## Crystals of space group Cmm2 compared by densities

The densities of 11 crystals of space group Cmm2 were calculated with PBE, using the unnamed code, and are collected in the table. The mean atomic mass needs no calculation beyond the formula itself.

```
crystal     density (g/cm³)  mean atomic mass (u)
KH3                     1.1                  10.5
ZrH6                    1.7                  13.9
Si                      2.3                  28.1
Be2SbP3                 2.4                  38.8
Mg2Si3N3                2.6                  21.9
Mg3Sn2N2                3.1                  48.3
As                      4.9                  74.9
GaIn3Sb2N2              6.2                  85.7
SnO2                    6.6                  50.2
Hf6Al2O15               8.5                  59.3
NiPt3Si4               11.1                  94.5
```

At 11.1 g/cm³, the density of NiPt3Si4 is the highest in the table. That of KH3, 1.1 g/cm³, is the lowest. Where the mean atomic mass is higher, the density is mostly higher too. The tendency does not hold for As and SnO2. Although As has the higher mean atomic mass of the two (74.9 u, 50.2 u), its density of 4.9 g/cm³ is lower than the 6.6 g/cm³ of SnO2. Why is As less dense than SnO2 when its atoms are heavier? They take up more room, 25.4 Å³ per atom compared with 12.6 Å³.